## Crystals that contain sodium: density, volume per atom and Fermi velocity

Below are the density, volume per atom and Fermi velocity of 6 crystals that contain sodium. All values come from r2SCAN calculations run in VASP 6.6.1.

```
crystal           density (g/cm³)  volume per atom (Å³)  mean Fermi velocity (×10⁵ m/s)
NaWO2 (R-3m)                  9.6                10.307                           7.191
NaHg (CsCl type)              7.5                24.654                          10.734
NaMoO2 (R-3m)                 6.1                10.283                           6.448
NaCdO2 (P4/mmm)               5.7                12.124                           1.989
Na2InSn (F-43m)               4.4                26.087                           6.440
NaS (CsCl type)               2.4                19.028                           5.163
```

Ranked by density, NaWO2 stands at the top with 9.6 g/cm³ and NaS at the bottom with 2.4 g/cm³. With some exceptions, the crystals whose Fermi velocity is higher also show a higher density.

The trend does not hold for NaHg and NaWO2. Although NaHg has the higher Fermi velocity (10.734 ×10⁵ m/s against 7.191 ×10⁵ m/s), its density is lower: 7.5 g/cm³ against 9.6 g/cm³. For the rest of the table the mean density is 4.8 g/cm³, whereas the 3 crystals that contain oxygen average 7.1 g/cm³.